The table below collects the mean nearest-neighbour distance, density, extinction coefficient at 589 nm and band gap of 8 crystals of space group P3m1, all of which were calculated at the r2SCAN level with VASP.

| crystal | mean nearest-neighbour distance (Å) | density (g/cm³) | extinction coefficient at 589 nm | band gap (eV) |
|---|---|---|---|---|
| ZnCuO2 | 1.94 | 5.758 | 0.634 | 0.0 |
| ZnCuTe2 | 2.58 | 5.981 | 0.339 | 0.0 |
| ZnCuS2 | 2.28 | 4.349 | 0.436 | 0.0 |
| Mg2HgAs2 | 2.72 | 6.099 | 1.624 | 0.2 |
| Mg2ZnAs2 | 2.61 | 4.390 | 0.230 | 1.0 |
| Mg5HgSe2S4 | 2.48 | 3.461 | 0.141 | 1.7 |
| Ba3AsPS8 | 2.33 | 3.737 | 0.013 | 1.7 |
| Rb2KNb3O9 | 2.07 | 5.199 | 0.000 | 2.9 |

Of the crystals in the table, Mg2HgAs2 has the highest extinction coefficient at 589 nm, at 1.624, while Rb2KNb3O9 has the lowest, at 0.000. Taken together, the entries show the band gap falling as the extinction coefficient at 589 nm grows in most cases, so that a higher extinction coefficient at 589 nm mostly goes with a smaller band gap. One departure from the trend concerns Mg2HgAs2 and ZnCuTe2. Although the extinction coefficient at 589 nm of Mg2HgAs2 is higher, at 1.624 compared with 0.339, its band gap is larger, 0.2 eV against 0.0 eV.